The following table collects the density of states near the Fermi level and substitution energy for 11 point defects in crystals that contain tin. Every entry comes from a calculation with PBE in GPAW.

| crystal | crystal structure | defect | DOS within 0.4 eV of the Fermi level (states/eV per atom) | substitution energy (eV) |
|---|---|---|---|---|
| LiAg2Sn | Heusler | Pt-doped, cell of 32 atoms | 0.259 | -0.722 |
| Si2Ge3Sn | P3m1 | Al-doped, cell of 24 atoms | 0.101 | -0.280 |
| Ge5Sn | P3m1 | Ga-doped, cell of 24 atoms | 0.120 | -0.204 |
| GaSn | I-4m2 | Bi-doped, cell of 32 atoms | 0.501 | -0.023 |
| Ge5Sn3 | R3 | Al-doped, cell of 32 atoms | 0.363 | 0.004 |
| SiGe3Sn2 | P3m1 | In-doped, cell of 24 atoms | 0.137 | 0.240 |
| LiScSn | half-Heusler | Cd-doped, cell of 24 atoms | 0.276 | 0.325 |
| Ge2Sn | P3m1 | P-doped, cell of 24 atoms | 0.147 | 0.363 |
| LiPd2Sn | Heusler | Au-doped, cell of 32 atoms | 0.399 | 0.604 |
| SiGe2Sn3 | P3m1 | Bi-doped, cell of 24 atoms | 0.144 | 0.657 |
| Si2Ge5Sn | P3m1 | Tl-doped, cell of 32 atoms | 0.102 | 0.686 |

Of all the crystals listed, Bi-doped GaSn has the highest density of states near the Fermi level, 0.501 states/eV per atom, while Al-doped Si2Ge3Sn has the lowest, 0.101 states/eV per atom. Plotting density of states near the Fermi level against substitution energy for this table would show a scatter without a clear trend. Splitting the table helps here. The 7 crystals that contain germanium average 0.159 states/eV per atom in density of states near the Fermi level, while the rest average 0.359 states/eV per atom. These are neutral defects, and the energies count atoms as exchanged with the pure elements.